Below are the formation energy, volume per atom and minimum direct gap of 21 crystals of space group R3m that contain selenium. None of these numbers comes from experiment. They were all calculated in VASP at the rev-vdW-DF2 level.

| crystal | formation energy (eV/atom) | volume per atom (Å³) | minimum direct gap (eV) |
|---|---|---|---|
| SnPbSeC | 0.551 | 25.885 | 0.480 |
| B2SeC | 0.222 | 11.232 | 2.882 |
| Sb2Te2Se | -0.164 | 30.621 | 0.232 |
| Ge4SnTe4Se | -0.174 | 27.580 | 0.593 |
| SnSb2Te2Se2 | -0.245 | 29.731 | 0.267 |
| Bi2Te2Se | -0.266 | 32.643 | 0.374 |
| GaInTeSe | -0.400 | 30.256 | 0.198 |
| SnPbTeSe | -0.430 | 30.794 | 0.161 |
| InSe | -0.483 | 29.873 | 0.157 |
| CdPbSeS | -0.540 | 24.720 | 1.225 |
| GaInSeS | -0.561 | 25.575 | 0.481 |
| Ga2SeS | -0.642 | 23.268 | 1.042 |
| MoSe2 | -0.682 | 20.472 | 1.487 |
| ZnCdSeS | -0.696 | 24.324 | 0.960 |
| ScSbTe2Se | -0.782 | 28.698 | 0.302 |
| NaGaSeS | -0.818 | 20.415 | 0.875 |
| Bi2SeO2 | -0.853 | 20.131 | 1.206 |
| MoSeS | -0.854 | 19.069 | 1.600 |
| Al2SeS | -0.864 | 23.370 | 2.283 |
| Sc3BiTe4Se2 | -1.077 | 28.883 | 0.693 |
| MgZnSeS | -1.114 | 22.997 | 1.802 |

Start with the extremes. B2SeC has the largest minimum direct gap in the table, at 2.882 eV. InSe has the smallest, at 0.157 eV. A rough rule holds in this set. A larger volume per atom tends to come with a smaller minimum direct gap. Treat it as a tendency only. The trend does not hold for every pair. Compare Al2SeS with Bi2SeO2. The volume per atom of Al2SeS is 23.370 Å³, that of Bi2SeO2 is 20.131 Å³. But the minimum direct gap of Al2SeS is larger, at 2.283 eV against 1.206 eV. The mean minimum direct gap is 0.352 eV for the 8 crystals that contain tellurium. It is 1.268 eV for the others in the table.